# Crystals of four elements: effective hole mass, formation energy, effective electron mass and mean nearest-neighbour distance

The table below lists effective hole mass, formation energy, effective electron mass and mean nearest-neighbour distance for 11 crystals of four elements, all calculated with r2SCAN in GPAW 26.7.0.

| crystal | hole mass (mₑ) | formation energy (eV/atom) | electron mass (mₑ) | mean nearest-neighbour distance (Å) |
|---|---|---|---|---|
| ZrHf2TiO8 (I-42m) | 1.65 | -3.6347 | 2.739 | 1.9775 |
| YVNi2Sn2 (R3m) | 1.10 | -0.4460 | 0.747 | 2.4849 |
| TiSn3Se4S4 (Cm) | 0.79 | -0.6644 | 0.492 | 2.5495 |
| ZrTiGe2O6 (I4mm) | 0.68 | -2.3532 | 0.433 | 1.9425 |
| SnPbI2F2 (P4mm) | 1.20 | -1.6149 | 0.400 | 2.7985 |
| Ti2InAgO6 (I-42m) | 2.14 | -2.3164 | 0.396 | 2.0378 |
| ZnCd2Br4F2 (Pmmm) | 1.25 | -1.4362 | 0.300 | 2.3343 |
| Zn3PbSe2S2 (Cmm2) | 0.77 | -0.7159 | 0.295 | 2.4254 |
| Si2SnPbO8 (Imm2) | 1.53 | -1.9459 | 0.267 | 1.8148 |
| Al2CuAsSe2 (I-4m2) | 0.45 | -0.7026 | 0.205 | 2.4279 |
| ZnIn2Se2S2 (Cmm2) | 0.40 | -0.7961 | 0.174 | 2.4209 |

In this set the mean nearest-neighbour distance is largest for SnPbI2F2 (2.7985 Å) and smallest for Si2SnPbO8 (1.8148 Å). Crystals with a higher formation energy tend to have a larger mean nearest-neighbour distance as well. Compared with SnPbI2F2, Zn3PbSe2S2 has a higher formation energy, -0.7159 eV/atom against -1.6149 eV/atom. Even so, its mean nearest-neighbour distance of 2.4254 Å is smaller than that of SnPbI2F2, 2.7985 Å. Also at odds with the tendency is Si2SnPbO8 relative to ZrHf2TiO8. Its formation energy (-1.9459 eV/atom) is higher than that of ZrHf2TiO8 (-3.6347 eV/atom), and still its mean nearest-neighbour distance (1.8148 Å) is smaller than the value for ZrHf2TiO8 (1.9775 Å).